Calculated longitudinal speed of sound, entropy at 298 K, linear thermal expansion coefficient at 300 K and density of crystals that contain gallium

We look at the longitudinal speed of sound, entropy at 298 K, linear thermal expansion coefficient at 300 K and density of 10 crystals that contain gallium. The numbers are calculated, not measured. The method is PET-OMAD-S, and the program is UPET 0.3.1.

| crystal | structure | longitudinal speed of sound (km/s) | entropy at 298 K (J/(K·mol of atoms)) | linear thermal expansion at 300 K (×10⁻⁶/K) | density (g/cm³) |
|---|---|---|---|---|---|
| AlGaInSb3 | Imm2 | 3.9 | 39 | 3.86 | 5.21 |
| AlGa3P4 | P3m1 | 6.1 | 26 | 5.13 | 3.70 |
| Ga4As3N | P-43m | 5.1 | 30 | 5.21 | 5.54 |
| Ga4SbP3 | P-43m | 5.2 | 30 | 5.83 | 4.66 |
| ZnGa2S4 | I-4 | 4.8 | 29 | 7.34 | 3.87 |
| GaInCu2Te4 | I-4 | 3.6 | 42 | 8.39 | 6.02 |
| LiGaS2 | I-42d | 5.0 | 26 | 9.17 | 2.97 |
| Al3GaAu2 | Pn-3m | 4.0 | 33 | 12.13 | 8.30 |
| Li2GaInTe4 | I-4 | 3.0 | 40 | 12.39 | 4.77 |
| HfGaNi2 | Heusler | 4.3 | 38 | 14.08 | 11.21 |

The density is highest for HfGaNi2 (11.21 g/cm³). It is lowest for LiGaS2 (2.97 g/cm³). A higher density usually means a higher entropy at 298 K in this table. The link is a tendency, not an exact one. Compare Al3GaAu2 with Li2GaInTe4. The density of Al3GaAu2 is higher, 8.30 g/cm³ against 4.77 g/cm³. But the entropy at 298 K of Al3GaAu2 is lower, 33 J/(K·mol of atoms) against 40 J/(K·mol of atoms). We see the same break with HfGaNi2 and GaInCu2Te4. For HfGaNi2, the density is 11.21 g/cm³. For GaInCu2Te4, it is 6.02 g/cm³. So HfGaNi2 has the higher density of the two. Still, its entropy at 298 K is lower: 38 J/(K·mol of atoms) for HfGaNi2 and 42 J/(K·mol of atoms) for GaInCu2Te4.